Crystals of space group I-42d that contain sulfur: lattice parameter c and elastic constant C12

This table lists the lattice parameter c and elastic constant C12 of 14 crystals of space group I-42d that contain sulfur. We calculate all values with MACE-MPA-0 in MACE.

| crystal | c (Å) | C12 (GPa) |
|---|---|---|
| SnS2 | 10.04 | -0.90 |
| GeS2 | 9.20 | 0.37 |
| ZrS2 | 11.08 | 1.48 |
| LiGaS2 | 10.43 | 28.36 |
| LiBS2 | 8.08 | 44.38 |
| ScAgS2 | 11.58 | 46.03 |
| MgCdS2 | 11.57 | 47.79 |
| Ga2GeS | 11.22 | 48.59 |
| CdZnS2 | 11.22 | 50.82 |
| AgGaS2 | 10.48 | 52.75 |
| Ga2SiS | 11.04 | 52.76 |
| AlAgS2 | 10.30 | 55.15 |
| Al2CS | 9.62 | 82.10 |
| B2CS | 8.31 | 121.45 |

The elastic constant C12 ranges from -0.90 GPa for SnS2 to 121.45 GPa for B2CS. We see no clear link between the lattice parameter c and the elastic constant C12 across this table. The lattice parameter c hardly separates ZrS2 (11.08 Å) from Ga2SiS (11.04 Å), yet their elastic constants C12 differ clearly, at 1.48 GPa and 52.76 GPa.